**Calculated volume per atom and band gap of crystals of space group Pmmm that contain germanium**

The table that follows reports the volume per atom and band gap of 15 crystals of space group Pmmm that contain germanium, each calculated with PBEsol in the unnamed plane-wave code.

```
crystal	volume per atom (Å³)	band gap (eV)
Si3GeO8	8.2	3.903
SiGeO4	8.6	2.950
SiGe3O8	9.0	2.218
Hf3GeO8	11.8	1.584
TiGeO4	9.9	1.403
Ge3SnO8	10.1	1.061
GeSnO4	10.9	0.732
Hf2TaNbGe4	17.3	0.000
Ge4Se3S	20.9	0.000
Zr2SiGe	18.1	0.000
Ti2SiGe	14.9	0.000
Ta4Si3Ge	15.6	0.000
Ta2SiGe	15.9	0.000
Ti8Si7Ge	14.3	0.000
TiTaGe2	15.8	0.000
```

- The largest volume per atom in the table belongs to Ge4Se3S (20.9 Å³), and the smallest belongs to Si3GeO8 (8.2 Å³).
- There is a broad tendency for the band gap to be smaller in crystals whose volume per atom is larger.
- An exception is Hf3GeO8: its volume per atom is larger than that of Ge3SnO8 (11.8 Å³ against 10.1 Å³), yet its band gap is larger (1.584 eV against 1.061 eV).
- Of the entries, 7 crystals contain oxygen, and their mean volume per atom is 9.8 Å³, whereas the remaining crystals average 16.6 Å³.